**Films that contain oxygen and their calculated surface energy and minimum direct gap**

These 8 films that contain oxygen are listed with their surface energy and minimum direct gap, which we calculated with PBEsol in the unnamed code.

\begin{tabular}{lrrrr}
\hline
crystal & crystal structure & film & surface energy (J/m²) & minimum direct gap (eV) \\
\hline
SnO2(101) & rutile & 13.3 Å & 1.6 & 0.8 \\
SrSnO3(001) & Pnma & 11.4 Å & 1.3 & 1.4 \\
GaHO2(010) & Pnma & 4.5 Å & 1.2 & 2.8 \\
La2ScInO6(010) & P2\_1/c & 11.3 Å & 1.2 & 2.8 \\
Mg2ZnCdO4(11-20) & P3m1 & 5.0 Å & 1.1 & 1.7 \\
ThZrTiO6(010) & Cm & 7.8 Å & 1.0 & 3.3 \\
Li3AlGa2O6(010) & Cm & 13.8 Å & 0.8 & 1.7 \\
RbReO4(001) & I4\_1/a & 13.0 Å & 0.1 & 4.3 \\
\hline
\end{tabular}

Looking at minimum direct gap, the range runs from 0.8 eV for SnO2(101) up to 4.3 eV for RbReO4(001). On the whole, the crystals with a larger minimum direct gap are the ones with a lower surface energy. The trend fails for GaHO2(010) and Li3AlGa2O6(010). GaHO2(010) leads in minimum direct gap, 2.8 eV to 1.7 eV, and yet its surface energy of 1.2 J/m² is higher than the 0.8 J/m² of Li3AlGa2O6(010).